For 11 films that contain gold, the work function, density of states near the Fermi level and mean nearest-neighbour distance were calculated with PBE in CP2K 2026.2, and the results are collected in the table.

```
crystal          crystal structure                     film  work function (eV)  DOS within 0.2 eV of the Fermi level (states/eV per atom)  mean nearest-neighbour distance (Å)
Y3AgAu(100)                      –   8 Å, Ag at the surface               3.503                                                       1.21                               2.9575
Y3Au2(100)                       –   8 Å, Au at the surface               3.500                                                       1.15                               2.9424
YAuPb(110)            half-Heusler                   11.9 Å               3.935                                                       0.45                               2.9373
Y3AuPt(100)                      –   8 Å, Pt at the surface               3.379                                                       1.04                               2.8632
Zr4CuAuPt2(110)                  –   9 Å, Au at the surface               3.802                                                       0.86                               2.8155
CuAuSn(001)                      –  13 Å, Sn at the surface               4.566                                                       0.41                               2.7504
HfAlAu4(110)                     –   9 Å, Hf at the surface               4.924                                                       0.44                               2.7394
Ti2AuPt(100)                     –   9 Å, Au at the surface               4.604                                                       1.28                               2.7379
NiAuSn2(10-10)               P-3m1                   10.9 Å               4.372                                                       0.63                               2.6429
LiAu(0001)                       –  10 Å, Au at the surface               4.594                                                       0.34                               2.6226
CoAuAs2(10-10)               P-3m1                    6.7 Å               4.834                                                       0.76                               2.4347
```

The work function ranges from 3.379 eV for Y3AuPt(100) to 4.924 eV for HfAlAu4(110). The mean nearest-neighbour distance and the work function broadly move in opposite directions: where the mean nearest-neighbour distance is larger, the work function is mostly smaller. The trend does not hold everywhere. Compared with LiAu(0001), HfAlAu4(110) has a larger mean nearest-neighbour distance (2.7394 Å against 2.6226 Å), but its work function is larger (4.924 eV against 4.594 eV). A mean work function of 3.579 eV is found for the 4 crystals that contain yttrium, against 4.528 eV for all other entries.